# Effective electron mass and band gap for crystals that contain oxygen

Using revTPSS as implemented in VASP, the effective electron mass and band gap were calculated for 13 crystals that contain oxygen. The results are shown below. These calculations start from structures that had already been relaxed with PBEsol. The mean atomic mass in the table is simply derived from the formula of each crystal.

| crystal | electron mass (mₑ) | band gap (eV) | mean atomic mass (u) |
|---|---|---|---|
| SnPbO3 (cubic perovskite) | 0.254 | 1.7 | 74.78 |
| HfWO5 (Pmc2_1) | 1.792 | 0.8 | 63.19 |
| Lu2AlGaO6 (C2/m) | 0.360 | 3.7 | 54.26 |
| BaSrZr2O6 (Pmm2) | 0.568 | 3.3 | 50.34 |
| TiWO5 (Pmc2_1) | 0.991 | 1.1 | 44.53 |
| LaLuSi2O7 (C2) | 0.481 | 4.8 | 43.82 |
| SrMgSO (R3m) | 0.313 | 2.4 | 40.00 |
| Zn4Ga2O7 (P6_3/mmc) | 0.172 | 0.9 | 39.46 |
| LaYAl2O6 (I-42m) | 0.605 | 3.7 | 37.78 |
| AlGa2InO6 (R3) | 0.234 | 2.7 | 37.72 |
| Na2TeO4 (Cmcm) | 0.528 | 2.5 | 33.94 |
| Mg4ZnO5 (I4/m) | 0.314 | 3.4 | 24.26 |
| Li2TiSiO5 (P4/nmm) | 1.989 | 3.5 | 18.87 |

The effective electron mass ranges from 0.172 mₑ for Zn4Ga2O7 up to 1.989 mₑ for Li2TiSiO5. In this table, the effective electron mass and the band gap show no clear relation. Averaged over the 3 crystals that contain gallium, the effective electron mass is 0.255 mₑ, against 0.783 mₑ for the remaining crystals.